## Computed substitution energy and density of states near the Fermi level of point defects in crystals that contain vanadium

All 12 point defects in crystals that contain vanadium in the table were run through VASP with r2SCAN to obtain their substitution energy and density of states near the Fermi level.

| crystal | crystal structure | defect | substitution energy (eV) | DOS within 0.4 eV of the Fermi level (states/eV per atom) |
|---|---|---|---|---|
| V | bcc | Bi-doped, cell of 32 atoms | 0.475 | 1.4 |
| V15Ru | Pm-3m | Cr-doped, cell of 32 atoms | 0.219 | 1.4 |
| V3Pd | Pm-3n | Ti-doped, cell of 32 atoms | −0.388 | 1.2 |
| V3Pt | Pm-3n | Ta-doped, cell of 32 atoms | 0.209 | 1.1 |
| V3Si | Pm-3n | Mn-doped, cell of 32 atoms | 0.067 | 1.1 |
| V3Co | Pm-3n | W-doped, cell of 32 atoms | 0.502 | 1.0 |
| VIr | P4/mmm | Mo-doped, cell of 32 atoms | 0.540 | 1.0 |
| V5S4 | I4/m | N-doped, cell of 27 atoms | 0.995 | 0.6 |
| VIr3 | Cu3Au type | Co-doped, cell of 32 atoms | 0.754 | 0.6 |
| TiVSi4 | P2_1/m | Cr-doped, cell of 24 atoms | 1.303 | 0.4 |
| V2AuPdS4 | P-3m1 | Mn-doped, cell of 32 atoms | 1.999 | 0.4 |
| Ti3VAl2C2 | P3m1 | Ta-doped, cell of 32 atoms | 0.323 | 0.4 |

Crystals with a higher density of states near the Fermi level tend to have a lower substitution energy, though not in every case. An exception is Bi-doped V against Ta-doped V3Pt. Its density of states near the Fermi level is higher (1.4 states/eV per atom against 1.1 states/eV per atom), yet its substitution energy is higher (0.475 eV against 0.209 eV). Looking down the substitution energy column, the values run from −0.388 eV for Ti-doped V3Pd to 1.999 eV for Mn-doped V2AuPdS4.

All defects are taken as neutral. Energies refer to atoms exchanged with the pure elements.